The table lists the formation energy, density and volume per atom of 13 crystals of space group R3m, calculated with PBEsol in VASP 6.6.1. Unlike the other columns, the mean atomic mass was derived from the formula.

| crystal | formation energy (eV/atom) | density (g/cm³) | volume per atom (Å³) | mean atomic mass (u) |
|---|---|---|---|---|
| BaSr2Nb2O8 | −2.97 | 4.984 | 16.053 | 48 |
| GaFeP2O6 | −1.55 | 3.724 | 12.640 | 28 |
| Zr2SiN4 | −1.37 | 5.438 | 11.628 | 38 |
| MgSnTeSe | −0.66 | 5.555 | 26.127 | 87 |
| TiCrAsC | −0.51 | 6.448 | 12.027 | 47 |
| Cd3HgSe4 | −0.47 | 6.232 | 28.433 | 107 |
| Al3In2Sb2As3 | −0.20 | 4.719 | 27.405 | 78 |
| TiNi9Mo2 | −0.19 | 9.305 | 11.421 | 64 |
| In7Sb3P4 | −0.09 | 5.254 | 29.187 | 92 |
| ZnRuP2 | −0.01 | 5.153 | 18.401 | 57 |
| MgGeSb2 | 0.06 | 4.466 | 31.648 | 85 |
| Si7Pb | 0.18 | 3.817 | 21.957 | 50 |
| InB4Sb5 | 0.40 | 6.119 | 20.810 | 77 |

Crystals with a larger volume per atom tend to have a higher mean atomic mass, although not without exception. An exception is BaSr2Nb2O8: its volume per atom is larger than that of TiNi9Mo2 (16.053 Å³ against 11.421 Å³), yet its mean atomic mass is lower (48 u against 64 u). Of the crystals in the table, MgGeSb2 has the largest volume per atom (31.648 Å³) and TiNi9Mo2 the smallest volume per atom (11.421 Å³).